### Data set: gap between filled and empty levels and substitution energy of tin-doped crystals that contain silicon

For each of 10 tin-doped crystals that contain silicon, the file records the gap between filled and empty levels and substitution energy as calculated with PBE using GPAW 26.7.0.

| crystal | crystal structure | defect | gap between filled and empty levels (eV) | substitution energy (eV) |
|---|---|---|---|---|
| BaSi2 | P4_132 | Sn-doped, cell of 24 atoms | 0.021 | 0.03 |
| Si | C2/m | Sn-doped, cell of 32 atoms | 0.381 | 0.33 |
| Si3Ge4 | R3m | Sn-doped, cell of 42 atoms | 0.399 | 0.34 |
| Si5Ge3C2 | C2 | Sn-doped, cell of 30 atoms | 0.615 | 0.46 |
| SiGe | R-3m | Sn-doped, cell of 32 atoms | 0.263 | 0.47 |
| Si2Ge | Cm | Sn-doped, cell of 24 atoms | 0.299 | 0.50 |
| Si5Ge | C2/m | Sn-doped, cell of 24 atoms | 0.475 | 0.55 |
| Co4Si3Ge | R3 | Sn-doped, cell of 32 atoms | 0.000 | 1.28 |
| VCoSi | half-Heusler | Sn-doped, cell of 24 atoms | 0.570 | 1.62 |
| CoSi | P2_13 | Sn-doped, cell of 32 atoms | 0.000 | 2.30 |

Sorting by substitution energy does not bring the values of gap between filled and empty levels into any recognisable order. The 3 crystals that contain cobalt have a mean substitution energy of 1.73 eV. For the remaining entries the mean is 0.38 eV. The pure elements serve as the source and sink of exchanged atoms, and all defects are neutral.